## Computed values of band gaps for crystals that contain aluminium

Listed in the table are the band gaps of 18 crystals that contain aluminium, computed with PBEsol+D3(BJ) using the GPAW 26.7.0 code. Before these calculations, the structures had been relaxed with another method, PBEsol. Unlike the other columns, the mean atomic mass needs no calculation of this kind, since it is fixed by the formula.

| crystal | band gap (eV) | mean atomic mass (u) |
|---|---|---|
| BaAl4 (I4/mmm) | 0.000 | 49 |
| Al5Cu4Ag (Cm) | 0.000 | 50 |
| Al2Cu (antifluorite) | 0.000 | 39 |
| AlIn3Bi2P2 (P1) | 0.000 | 106 |
| AlGaIn2Sb2As2 (Pmm2) | 0.000 | 90 |
| AlGaAu (half-Heusler) | 0.000 | 98 |
| AlGaIn2Se6 (P-6m2) | 0.000 | 80 |
| AlGa5P4N2 (Cm) | 0.310 | 44 |
| Al2SbAs (R3m) | 0.426 | 63 |
| Al2In2SbAs3 (C2) | 0.463 | 79 |
| AlGaIn2As2P2 (Pmm2) | 0.665 | 67 |
| Al6SbAsP4 (Cm) | 1.038 | 40 |
| AlGaInN3 (Cm) | 1.281 | 42 |
| MgZn2Al3Sb3Te3 (Cm) | 1.383 | 82 |
| GaAlN2 (Cm) | 2.989 | 31 |
| Mg2AlGa3O8 (R-3m) | 3.573 | 29 |
| Al7GaN8 (Cm) | 3.793 | 23 |
| AlGaO3 (R3c) | 3.904 | 29 |

Taking the mean band gap of the 4 crystals that contain nitrogen gives 2.093 eV, and the same mean for all the others gives 0.818 eV. If you sort the table by band gap, you will find that a larger band gap generally means a lower mean atomic mass. Look at MgZn2Al3Sb3Te3 and Al2Cu to see that the rule is not strict: MgZn2Al3Sb3Te3 has a larger band gap (1.383 eV against 0.000 eV), but a higher mean atomic mass (82 u against 39 u).

Calculations of this kind do not tell us whether all of these crystals can actually be made, and some of them exist only on paper.